**Table of density and volume per atom for crystals of three elements**

This table collects calculated values of density and volume per atom for 18 crystals of three elements. The calculations used PET-OMat-S+D3(BJ) as implemented in UPET. The column of mean atomic masses is taken from the formulas rather than computed.

```
crystal,structure,mean atomic mass (u),density (g/cm³),volume per atom (Å³)
LuAgSe2,P2_12_12_1,110.20,8.0,22.9
GaIn3As4,P-43m,89.23,5.5,27.1
KInSe2,I-42d,77.97,4.1,31.8
GaIn2P3,I-4m2,65.38,4.6,23.7
YIn5N6,P-3m1,62.25,7.9,13.0
GeSeS,Pc,61.22,4.1,24.6
GeSeS,P3m1,61.22,4.8,21.2
AlIn5N6,P31m,57.09,6.4,14.7
HfTiO4,P-42_1m,48.39,7.0,11.5
ZrNCl,R-3m,46.89,4.5,17.1
TaAlO4,R-3m,45.32,7.9,9.5
YPS4,I-4,41.35,3.1,22.3
MgZn3O4,Amm2,35.56,4.7,12.6
Mg4Zn3O7,R3m,28.95,5.0,9.6
SrCaH4,P4/nmm,21.96,2.5,14.6
MgSiN2,I-42d,20.10,3.2,10.5
MgSiN2,R-3m,20.10,4.0,8.3
H3CBr,P2_1/c,18.99,2.3,13.7
```

The volume per atom ranges from 8.3 Å³ for MgSiN2 (R-3m) to 31.8 Å³ for KInSe2. On the whole, the crystals with the larger volume per atom are also those with the higher mean atomic mass. One exception is YPS4. Its volume per atom of 22.3 Å³ exceeds the 13.0 Å³ of YIn5N6, but its mean atomic mass (41.35 u) is lower than that of YIn5N6 (62.25 u). The comparison of H3CBr and TaAlO4 likewise runs against the tendency. H3CBr has a volume per atom of 13.7 Å³, which is larger than the 9.5 Å³ of TaAlO4. Its mean atomic mass of 18.99 u is nevertheless lower than the 45.32 u of TaAlO4. Of the crystals in the table, 4 contain selenium. Their volume per atom averages 25.1 Å³, against 14.9 Å³ for the others.